**Computed band gaps of crystals that contain gold**

Listed here are 11 crystals that contain gold with their band gaps. These are calculated values, obtained with HSEsol in the unnamed plane-wave code, not measurements. Before these calculations, the structures had been relaxed with another method, PBE. Unlike the other columns, the mean atomic mass was not calculated but simply taken from the formula.

| crystal | structure | mean atomic mass (u) | band gap (eV) |
|---|---|---|---|
| RbAu | CsCl type | 141.2 | 0.451 |
| InAuSb2 | R3m | 138.8 | 0.000 |
| Au2BiSbSe4 | Cc | 130.1 | 1.369 |
| Rb2LiAu3 | P-3m1 | 128.1 | 0.321 |
| NbAu3Se4 | P-43m | 125.0 | 1.198 |
| NbAu3Se3S | R3m | 119.1 | 1.208 |
| NbAu3Se2S2 | Cmm2 | 113.2 | 1.232 |
| NbAu3SeS3 | R3m | 107.4 | 1.261 |
| Au2BiSbS4 | Cc | 106.6 | 1.942 |
| Na12CuAgAu2O8 | Amm2 | 40.4 | 2.920 |
| Li4AgAuF10 | Amm2 | 32.7 | 1.923 |

The band gap ranges from 0.000 eV for InAuSb2 to 2.920 eV for Na12CuAgAu2O8. Broadly, the mean atomic mass moves against the band gap: a larger band gap mostly goes with a lower mean atomic mass. Compare Au2BiSbSe4 with NbAu3Se3S: the band gap of Au2BiSbSe4 is larger (1.369 eV against 1.208 eV), while its mean atomic mass is higher (130.1 u against 119.1 u). This runs against the tendency.

Calculations of this kind do not show whether all of these crystals can be made. Some of them exist only on paper.